Table: minimum direct gap, electron affinity and mean nearest-neighbour distance of films with (010) faces

The following table covers 10 films with (010) faces. It shows their calculated minimum direct gap, electron affinity and mean nearest-neighbour distance, obtained with LDA in Quantum ESPRESSO 7.5.

| crystal | crystal structure | film | minimum direct gap (eV) | electron affinity (eV) | mean nearest-neighbour distance (Å) |
|---|---|---|---|---|---|
| Pb2SeS(010) | C2/m | 8.4 Å | 1.10 | 3.80 | 2.749 |
| Zn3Hg2Te4Se(010) | Imm2 | 8.7 Å | 0.78 | 4.27 | 2.576 |
| ZnCd2Te2S(010) | Imm2 | 6.5 Å | 0.83 | 4.36 | 2.542 |
| LaYSc2O6(010) | Cm | 6.8 Å | 2.76 | 2.02 | 2.028 |
| Li3Zn2SbO6(010) | C2/m | 13.4 Å | 2.53 | 3.40 | 1.997 |
| ZrHfO4(010) | Pc | 5.0 Å | 3.58 | 4.05 | 1.990 |
| HfTiO4(010) | Pc | 14.7 Å | 2.69 | 4.99 | 1.905 |
| ZrTiO4(010) | Pc | 4.9 Å | 3.33 | 4.67 | 1.886 |
| TiO2(010) | Pnma | 7.4 Å | 3.40 | 4.67 | 1.798 |
| V2O5(010) | Pmmn | 5.8 Å | 1.64 | 5.51 | 1.691 |

Of all the crystals here, Pb2SeS(010) has the largest mean nearest-neighbour distance, with 2.749 Å. The smallest mean nearest-neighbour distance is found for V2O5(010), with 1.691 Å. The electron affinity and the mean nearest-neighbour distance tend to move in opposite directions. A crystal with a larger electron affinity usually has a smaller mean nearest-neighbour distance. Zn3Hg2Te4Se(010) and Li3Zn2SbO6(010) go against this tendency. Zn3Hg2Te4Se(010) has the larger electron affinity of the two (4.27 eV and 3.40 eV), but its mean nearest-neighbour distance of 2.576 Å is larger than that of Li3Zn2SbO6(010), which is 1.997 Å.